The following table summarizes calculated minimum optical phonon frequency and band gap for 8 crystals of space group P4/mmm that contain sulfur. The calculations employed PBE as implemented in GPAW.

| crystal | min. optical phonon at Γ (cm⁻¹) | band gap (eV) |
|---|---|---|
| CaHfSO2 | −202.9 | 2.17 |
| Cd2SeS | 34.7 | 0.00 |
| InTlSeS | −42.6 | 0.00 |
| MgCdS2 | 77.8 | 0.21 |
| GePb3S4 | −158.3 | 0.22 |
| CaTiSO2 | −260.1 | 0.88 |
| YPbPS | 60.4 | 0.00 |
| NaInS | −42.4 | 0.00 |

The minimum optical phonon frequency generally runs counter to the band gap, being lower in crystals whose band gap is larger. A counterexample is given by MgCdS2 and InTlSeS. With a band gap of 0.21 eV, MgCdS2 exceeds InTlSeS (0.00 eV) in this respect, but its minimum optical phonon frequency, 77.8 cm⁻¹, is higher than the −42.6 cm⁻¹ found for InTlSeS.

Negative entries in the table of phonon frequencies correspond to imaginary frequencies. Their presence shows that the structure, as given, is unstable.